Computed Fermi velocity and density of states near the Fermi level of crystals that contain carbon

The table lists the Fermi velocity and density of states near the Fermi level of 6 crystals that contain carbon, calculated with WC in ABINIT. We take the crystal structures from an earlier relaxation with PBE. Unlike the other columns, the mean atomic mass follows directly from the formula.

| crystal | structure | mean Fermi velocity (×10⁵ m/s) | mean atomic mass (u) | DOS within 0.2 eV of the Fermi level (states/eV per atom) |
|---|---|---|---|---|
| Nb2CN | P4/mmm | 8.13 | 53.0 | 0.43 |
| TaNbC2 | R-3m | 7.31 | 74.5 | 0.35 |
| Ti2CN | P4/mmm | 5.93 | 30.4 | 0.32 |
| Zr2CN | P4/mmm | 7.91 | 52.1 | 0.26 |
| Hf2CN | P4/mmm | 8.99 | 95.7 | 0.22 |
| NbAlC2 | R-3m | 6.71 | 36.0 | 0.19 |

The density of states near the Fermi level peaks at 0.43 states/eV per atom for Nb2CN and bottoms out at 0.19 states/eV per atom for NbAlC2. The table reveals no clear link between the mean atomic mass and the density of states near the Fermi level. The mean atomic mass barely separates Nb2CN (53.0 u) from Zr2CN (52.1 u), while the density of states near the Fermi level does: 0.43 states/eV per atom against 0.26 states/eV per atom. Along Ti2CN 0.32 states/eV per atom, Zr2CN 0.26 states/eV per atom, Hf2CN 0.22 states/eV per atom, one element descends its group and the density of states near the Fermi level falls step by step.